Results for films that contain magnesium: mean nearest-neighbour distance and work function

This table covers 12 films that contain magnesium. For each it gives mean nearest-neighbour distance and work function, as calculated with PBE using SIESTA.

```
crystal           crystal structure                     film  mean nearest-neighbour distance (Å)  work function (eV)
MgCdO2(10-10)                  R-3m                    4.5 Å                               2.0387                 4.4
MgRh(110)                 CsCl type                   11.0 Å                               2.6848                 4.0
MgAlTlCu(001)                     –   7 Å, Tl at the surface                               2.6776                 3.7
Mg3Ag(0001)                       –  12 Å, Ag at the surface                               2.9869                 3.5
Mg2CuAu(110)                      –   9 Å, Cu at the surface                               2.7645                 3.5
MgScZnPt(110)                     –   9 Å, Mg at the surface                               2.7416                 3.5
Mg15Zn2Ag3(0001)                  –  12 Å, Zn at the surface                               3.0068                 3.4
MgZnAlCu(001)                     –   7 Å, Zn at the surface                               2.5307                 3.2
Na2MgSn(10-10)             P6_3/mmc                    8.7 Å                               3.0128                 2.7
CaMg2(10-10)                      –  11 Å, Ca at the surface                               3.2159                 2.2
SrCaMg4(10-10)                    –  11 Å, Sr at the surface                               3.2193                 1.7
BaCaMg4(10-10)                    –  11 Å, Ba at the surface                               3.2174                 1.2
```

Crystals with a larger work function mostly have a smaller mean nearest-neighbour distance. Mg3Ag(0001) and MgZnAlCu(001) go against this. The work function of Mg3Ag(0001) is larger, 3.5 eV against 3.2 eV. Yet its mean nearest-neighbour distance is larger, 2.9869 Å against 2.5307 Å. The work function ranges from 1.2 eV for BaCaMg4(10-10) to 4.4 eV for MgCdO2(10-10). Crystals that contain calcium, 3 of them, have a mean work function of 1.7 eV. The remaining ones have a mean of 3.5 eV.